**Ionisation energy, electron affinity and minimum direct gap for a set of films with (0001) faces**

Table contents: ionisation energy, electron affinity and minimum direct gap of 12 films with (0001) faces, from PBE calculations performed with GPAW 26.7.0. The calculations used structures relaxed at the PBEsol level.

```
crystal         crystal structure                    film  ionisation energy (eV)  electron affinity (eV)  minimum direct gap (eV)
Bi(0001)                     R-3m                   3.9 Å                   4.228                     3.8                     0.42
CaCd2Sb2(0001)                  –  8 Å, Cd at the surface                   4.085                     3.4                     0.72
CO2(0001)                  P3_221                   7.7 Å                   8.752                     3.4                     5.56
Na3Bi(0001)              P6_3/mmc                   4.8 Å                   2.753                     2.6                     0.20
Al2O3(0001)                  R-3c                   4.3 Å                   5.509                     2.1                     3.39
In2O3(0001)                  R-3c                   7.2 Å                   6.708                     5.0                     1.67
CaMg2Sb2(0001)                  –  8 Å, Mg at the surface                   3.989                     2.5                     1.68
SiO2(0001)                 P3_121                  12.7 Å                   8.132                     4.3                     3.92
In2S3(0001)                  R-3c                   8.8 Å                   6.785                     5.0                     1.90
Ga2O3(0001)                  R-3c                  11.2 Å                   6.956                     4.1                     2.83
GeO2(0001)                 P3_121                   9.5 Å                   8.049                     4.3                     3.86
Ge(0001)                 P6_3/mmc         6.6 Å, H-capped                   4.491                     3.7                     0.79
```

CO2(0001) has the largest minimum direct gap in the table (5.56 eV), and Na3Bi(0001) has the smallest minimum direct gap (0.20 eV). In most cases the ionisation energy is higher where the minimum direct gap is larger. For Al2O3(0001) and In2S3(0001) the trend does not hold: Al2O3(0001) has the larger minimum direct gap (3.39 eV, 1.90 eV for In2S3(0001)), and its ionisation energy of 5.509 eV is lower than the 6.785 eV of In2S3(0001).